### Survey of band gap and formation energy across crystals of space group R3

This table reports calculated band gap and formation energy for 8 crystals of space group R3. All values come from r2SCAN calculations performed in VASP.

```json
[
  {"crystal": "Mg2TiSiO6", "band gap (eV)": 3.9, "formation energy (eV/atom)": -3.12},
  {"crystal": "Li2ZrTeO6", "band gap (eV)": 3.7, "formation energy (eV/atom)": -2.37},
  {"crystal": "AlFeBi2O6", "band gap (eV)": 1.8, "formation energy (eV/atom)": -1.89},
  {"crystal": "ZnSn2PbO6", "band gap (eV)": 1.4, "formation energy (eV/atom)": -1.61},
  {"crystal": "Ru4Si3Ge", "band gap (eV)": 0.2, "formation energy (eV/atom)": -0.55},
  {"crystal": "TaNb5P6", "band gap (eV)": 0.0, "formation energy (eV/atom)": -0.26},
  {"crystal": "In6Ni2CuAg3Au3", "band gap (eV)": 0.0, "formation energy (eV/atom)": -0.08},
  {"crystal": "Ge4P5N3", "band gap (eV)": 0.0, "formation energy (eV/atom)": 0.26}
]
```

Taking separately the 4 crystals that contain oxygen, one finds a mean band gap of 2.7 eV for them and of 0.1 eV for the rest. On the whole, a higher formation energy is accompanied by a smaller band gap.